All of the numbers in the following table come from calculations with rev-vdW-DF2, run in Quantum ESPRESSO 7.5. They give the electron affinity, minimum direct gap and energy above the bulk of 13 sheets that contain oxygen.

| crystal | form | electron affinity (eV) | minimum direct gap (eV) | energy above the bulk (J/m²) |
|---|---|---|---|---|
| LiH2NO3 | single layer | 3.8 | 2.600 | 0.601 |
| SnPb2O3 | single layer | 2.4 | 2.239 | 0.325 |
| NiO2 | 2 layers | 7.2 | 1.310 | 0.330 |
| BiIO | 2 layers | 5.0 | 1.778 | 0.278 |
| Hg2MoO4 | 2 layers | 5.1 | 2.119 | 0.545 |
| Tl2O | 3 layers | 4.1 | 0.874 | 0.305 |
| MgSn2O3 | 2 layers | 3.7 | 0.859 | 0.258 |
| V2Sn3O8 | single layer | 3.6 | 2.227 | 0.319 |
| MgH2O2 | 2 layers | 1.6 | 3.017 | 0.486 |
| V2PbO6 | single layer | 5.5 | 2.272 | 0.727 |
| ScHO2 | single layer | 1.7 | 3.710 | 0.816 |
| WMoBr4O4 | single layer | 6.0 | 1.044 | 0.116 |
| As3H5O10 | 2 layers | 4.4 | 3.197 | 0.602 |

The energy above the bulk and the minimum direct gap generally go up together here: where the energy above the bulk is higher, the minimum direct gap is usually larger too. The comparison of NiO2 with V2Sn3O8 goes against the trend. Although NiO2 has the higher energy above the bulk of the two, 0.330 J/m² rather than 0.319 J/m², its minimum direct gap is smaller: 1.310 eV against 2.227 eV. If we separate the crystals that contain hydrogen from the others, we find a mean energy above the bulk of 0.626 J/m² for these 4 and 0.356 J/m² for the remaining ones.